Here we look at 8 crystals of space group P-6m2. Their effective electron mass and minimum direct gap were calculated with r2SCAN in VASP 6.6.1 and are given in the table. Before these calculations, the structures were relaxed with a different method, PBE.

| crystal | electron mass (mₑ) | minimum direct gap (eV) |
|---|---|---|
| SiGeO4 | 0.52 | 4.7 |
| SnSiO4 | 0.56 | 3.3 |
| Y2GaInO6 | 0.40 | 3.0 |
| Ga3InN4 | 0.12 | 1.1 |
| AlGaIn2O6 | 0.25 | 2.5 |
| InB3N4 | 0.26 | 0.4 |
| SiCO4 | 0.65 | 6.2 |
| Al3InN4 | 0.24 | 2.6 |

The effective electron mass and the minimum direct gap mostly rise together here. InB3N4 and Al3InN4 go against this. Although InB3N4 has the larger effective electron mass of the two, 0.26 mₑ against 0.24 mₑ, its minimum direct gap is smaller, 0.4 eV against 2.6 eV. The largest effective electron mass belongs to SiCO4 (0.65 mₑ). The smallest effective electron mass belongs to Ga3InN4 (0.12 mₑ).